Tabulated maximum atomic spin moments for crystals of space group P4/nmm

The following table gives the calculated maximum atomic spin moments of 7 crystals of space group P4/nmm. The calculations were carried out with r2SCAN in the unnamed code. The crystal structures had been relaxed beforehand with PBEsol. Unlike the other quantities, the mean atomic mass follows from the formula and is not a calculated result.

| crystal | max. spin moment of an atom (μB) | mean atomic mass (u) |
|---|---|---|
| CoCu4Ag2Rh | 1.878 | 79.0 |
| CoNiCu4Ag2 | 1.881 | 73.4 |
| NaMnP | 1.970 | 36.3 |
| YMnSi | 2.331 | 57.3 |
| ErS2 | 2.874 | 77.1 |
| YMnAl | 3.240 | 56.9 |
| SmCoBiF | 5.548 | 109.3 |

The maximum atomic spin moment ranges from 1.878 μB for CoCu4Ag2Rh to 5.548 μB for SmCoBiF. The values of the maximum atomic spin moment are scattered without apparent order when they are set against the mean atomic mass.